## Table of lattice parameter a, density and formation energy for crystals with the half-Heusler structure that contain antimony

In the table, 15 crystals with the half-Heusler structure that contain antimony are listed together with their lattice parameter a, density and formation energy, obtained from PET-OMat-S calculations performed in UPET.

<table>
<tr><th>crystal</th><th>a (Å)</th><th>density (g/cm³)</th><th>formation energy (eV/atom)</th></tr>
<tr><td>MgPtSb</td><td>6.3575</td><td>8.8</td><td>-0.7032</td></tr>
<tr><td>GdNiSb</td><td>6.4051</td><td>8.5</td><td>-0.8796</td></tr>
<tr><td>YNiSb</td><td>6.3545</td><td>7.0</td><td>-0.9049</td></tr>
<tr><td>VRuSb</td><td>6.0420</td><td>8.2</td><td>-0.2044</td></tr>
<tr><td>MgAgSb</td><td>6.5541</td><td>6.0</td><td>-0.2202</td></tr>
<tr><td>ScPtSb</td><td>6.3900</td><td>9.2</td><td>-1.1479</td></tr>
<tr><td>SrCuSb</td><td>6.8008</td><td>5.8</td><td>-0.5337</td></tr>
<tr><td>HfCoSb</td><td>6.3028</td><td>9.5</td><td>0.2451</td></tr>
<tr><td>MnNiSb</td><td>5.9149</td><td>7.6</td><td>-0.2138</td></tr>
<tr><td>MnAuSb</td><td>6.4661</td><td>9.2</td><td>0.0188</td></tr>
<tr><td>ErNiSb</td><td>6.3085</td><td>9.2</td><td>-0.8969</td></tr>
<tr><td>YPtSb</td><td>6.6153</td><td>9.3</td><td>-1.2149</td></tr>
<tr><td>TmNiSb</td><td>6.2900</td><td>9.3</td><td>-0.8945</td></tr>
<tr><td>YbNiSb</td><td>6.2748</td><td>9.5</td><td>-0.9056</td></tr>
<tr><td>TiNiSb</td><td>5.9467</td><td>7.2</td><td>-0.4987</td></tr>
</table>

The lattice parameters a range from 5.9149 Å for MnNiSb to 6.8008 Å for SrCuSb. When the formation energy is compared with the lattice parameter a across the table, no systematic trend emerges.

For HfCoSb and ErNiSb, the lattice parameters a agree closely (6.3028 Å and 6.3085 Å), while the formation energy is 0.2451 eV/atom for the first and -0.8969 eV/atom for the second. For the subset of 7 crystals that contain nickel, the average lattice parameter a amounts to 6.2135 Å, whereas the other crystals average 6.4411 Å.